### Films that contain chromium: net spin moment per atom, mean nearest-neighbour distance, electron affinity and ionisation energy

The table lists the net spin moment per atom, mean nearest-neighbour distance, electron affinity and ionisation energy of 7 films that contain chromium, calculated with r2SCAN in VASP.

| crystal | crystal structure | film | net moment per atom (μB) | mean nearest-neighbour distance (Å) | electron affinity (eV) | ionisation energy (eV) |
|---|---|---|---|---|---|---|
| NbCrO4(100) | I-4m2 | 7.7 Å | 0.500 | 1.901 | 4.284 | 5.622 |
| KCrS2(11-20) | R-3m | 5.4 Å | 0.583 | 2.504 | 3.214 | 3.554 |
| NaCrS2(11-20) | R-3m | 5.3 Å | 0.583 | 2.410 | 3.948 | 4.099 |
| YCrO3(001) | Pnma | 10.4 Å | 0.600 | 2.012 | 3.218 | 4.596 |
| CrCuS2(11-20) | R3m | 6.9 Å | 0.750 | 2.247 | 4.984 | 5.157 |
| NaCrSe2(11-20) | R-3m | 7.3 Å | 0.750 | 2.568 | 4.228 | 4.594 |
| CsCrCl3(100) | C2/m | 6.2 Å | 0.800 | 2.621 | 2.694 | 3.538 |

The largest net spin moment per atom belongs to CsCrCl3(100) (0.800 μB) and the smallest to NbCrO4(100) (0.500 μB). There is a general tendency for the net spin moment per atom to increase with the mean nearest-neighbour distance. KCrS2(11-20) and CrCuS2(11-20) go against this: KCrS2(11-20) has the larger mean nearest-neighbour distance (2.504 Å against 2.247 Å), yet its net spin moment per atom is smaller (0.583 μB against 0.750 μB).